## Table of band gaps for crystals that contain mercury

We calculated the band gaps of 7 crystals that contain mercury. The method was rSCAN. The program was VASP 6.6.1. The results are collected in the table below. All structures had been relaxed in advance. That relaxation used PBEsol, a different method. The column with the mean atomic mass needs no calculation. You can get it from the formula alone.

\begin{tabular}{lrr}
\hline
crystal & band gap (eV) & mean atomic mass (u) \\
\hline
PrCdHg2 (Heusler) & 0.0 & 163.6 \\
HgZnTe2 (R3m) & 0.4 & 130.3 \\
CdHgTeSe (Amm2) & 0.0 & 129.9 \\
HgSiSb2 (P4/mmm) & 0.0 & 118.0 \\
ZnCd2Hg2S5 (Imm2) & 0.9 & 85.2 \\
CaHgF4 (Cmmm) & 3.1 & 52.8 \\
ZnHgSe2O8 (Pm) & 2.0 & 46.0 \\
\hline
\end{tabular}

A pattern appears when we sort by band gap. As the band gap becomes larger, the mean atomic mass mostly becomes lower. Some crystals may break the pattern. Be careful with this trend. For HgZnTe2, the band gap is 0.4 eV and the mean atomic mass is 130.3 u. For HgSiSb2, the band gap is 0.0 eV and the mean atomic mass is 118.0 u. Here the larger band gap comes with a mean atomic mass that is higher. Some crystals contain cadmium. There are 3 of them. On average, their band gap is 0.3 eV. For the others, the average is 1.4 eV.